**Results for crystals that contain vanadium: maximum atomic spin moments**

Collected below are the maximum atomic spin moments of 13 crystals that contain vanadium, obtained from RPBE calculations carried out with SIESTA. For the structures themselves, a prior relaxation with PBE was used. Only the mean atomic mass is independent of the calculations. It is obtained from the formula of each crystal. Whether every crystal listed here can actually be made is not something such calculations reveal, and some are known only on paper.

```
crystal,structure,mean atomic mass (u),max. spin moment of an atom (μB)
VFeNi3Pt3,P-4m2,108.51,3.22
TiV2WO8,Pm,38.47,1.55
HfNbV2O8,C2/m,41.77,1.45
VCo3N,Pm-3m,48.35,1.40
HfTiVN3,Imm2,53.22,1.33
HfTiVN3,C2/c,53.22,1.21
HfTiVN3,C2/m,53.22,1.18
Nb3V2N5,C2/m,45.06,1.07
ZrTi3VN5,I4mm,35.58,1.04
VMoN2,P4/mmm,43.73,1.03
HfVO4,Pc,48.90,1.02
BaSrV2S6,P-6m2,51.92,0.96
V5Si3,P6_3/mcm,42.37,0.47
```

Ordering the crystals by maximum atomic spin moment does not bring any clear order into their values of mean atomic mass. Of the crystals listed, VFeNi3Pt3 has the largest maximum atomic spin moment, at 3.22 μB, and V5Si3 the smallest, at 0.47 μB.